## Survey of elastic constant C33 and longitudinal speed of sound across crystals of space group P-6m2 that contain tin

The 9 crystals of space group P-6m2 that contain tin considered here were each calculated with PBEsol, using VASP 6.6.1, and their elastic constant C33 and longitudinal speed of sound are collected in the table.

```
crystal     C33 (GPa)  longitudinal speed of sound (km/s)
CsSn2AsBr2      63.04                                3.03
RbSn2AsBr2      62.03                                3.14
KSn2AsBr2       62.13                                3.25
Cu3Ag3Sn2      169.05                                4.03
InCu2Sn        149.37                                4.04
CoAg2Sn2       202.42                                4.33
Cu3Pd3Sn2      254.36                                4.54
SiSn           138.37                                4.93
VSnH           191.74                                5.46
```

For most pairs of crystals in the table, the one with the higher longitudinal speed of sound also has the higher elastic constant C33. An exception is SiSn. Its longitudinal speed of sound (4.93 km/s) is higher than that of Cu3Ag3Sn2 (4.03 km/s), yet its elastic constant C33, 138.37 GPa, is lower than the 169.05 GPa of Cu3Ag3Sn2. The highest longitudinal speed of sound in the table belongs to VSnH, with 5.46 km/s. At the other end of the range lies CsSn2AsBr2, with 3.03 km/s.